**Computed substitution energy and density of states near the Fermi level of palladium-doped crystals**

We calculate the substitution energy and density of states near the Fermi level of 14 palladium-doped crystals with r2SCAN in VASP and collect the values in the table below.

| crystal | crystal structure | defect | substitution energy (eV) | DOS within 0.4 eV of the Fermi level (states/eV per atom) |
|---|---|---|---|---|
| Al5Ag | C2/m | Pd-doped, cell of 36 atoms | -1.746 | 0.3 |
| AlCu | C2/m | Pd-doped, cell of 30 atoms | -1.257 | 0.2 |
| AuSn | NiAs type | Pd-doped, cell of 32 atoms | -0.753 | 0.3 |
| V3Cu2 | I4/mmm | Pd-doped, cell of 25 atoms | -0.704 | 0.8 |
| AlInIr6 | P4/mmm | Pd-doped, cell of 32 atoms | -0.542 | 0.9 |
| MnAl2Ni3 | P4/mmm | Pd-doped, cell of 24 atoms | -0.231 | 0.5 |
| AlPt3 | Cu3Au type | Pd-doped, cell of 32 atoms | 0.154 | 0.6 |
| CuRh2Si | Heusler | Pd-doped, cell of 32 atoms | 0.205 | 0.4 |
| Ru | fcc | Pd-doped, cell of 27 atoms | 0.239 | 1.0 |
| Ni2Ge | P6_3/mmc | Pd-doped, cell of 36 atoms | 0.329 | 0.6 |
| PtRu2 | R32 | Pd-doped, cell of 24 atoms | 0.537 | 1.2 |
| Co2NiS4 | spinel | Pd-doped, cell of 28 atoms | 0.589 | 0.5 |
| RuO2 | P4_2/mnm | Pd-doped, cell of 24 atoms | 1.779 | 0.5 |
| NbN | NiAs type | Pd-doped, cell of 36 atoms | 4.079 | 0.2 |

Sorting by the density of states near the Fermi level leaves the substitution energy without any clear pattern. Of the crystals, 3 contain ruthenium. Their mean density of states near the Fermi level is 0.9 states/eV per atom, compared with 0.5 states/eV per atom for the rest. Each defect is neutral, and its energy counts the exchanged atoms against the pure elements.